## On the mean nearest-neighbour distance and formation energy of crystals of space group P-3m1 that contain copper

The table below lists the mean nearest-neighbour distance and formation energy of 15 crystals of space group P-3m1 that contain copper, as they were calculated with PBE in the unnamed code.

```
crystal,mean nearest-neighbour distance (Å),formation energy (eV/atom)
ScGaCu2O4,1.906,-1.81
CdCu2SnO4,1.920,-0.77
Cu2GePbO4,1.928,-0.70
BaCu2GeO4,1.931,-1.01
MgHfCu2S4,2.235,-0.77
MgCu2SnS4,2.248,-0.39
MgCu2SiSe4,2.345,-0.23
AlCu3,2.574,-0.05
Ni5CuSn6,2.584,-0.21
Ni2CuAuSn2,2.639,-0.06
CuPd3Sn4,2.735,-0.38
CuAuPd2Sn2,2.745,-0.24
CuAu3Sn4,2.763,-0.16
CuAu5Sn6,2.800,-0.17
CuAg2AuSn2,2.907,0.09
```

The values of the formation energy spanned the range between ScGaCu2O4, with -1.81 eV/atom, and CuAg2AuSn2, with 0.09 eV/atom. Crystals with a larger mean nearest-neighbour distance tended to have a higher formation energy as well. An exception was found in CuAuPd2Sn2 and AlCu3. Although the mean nearest-neighbour distance was larger for CuAuPd2Sn2 (2.745 Å) than for AlCu3 (2.574 Å), the formation energy of CuAuPd2Sn2 was lower: -0.24 eV/atom against -0.05 eV/atom.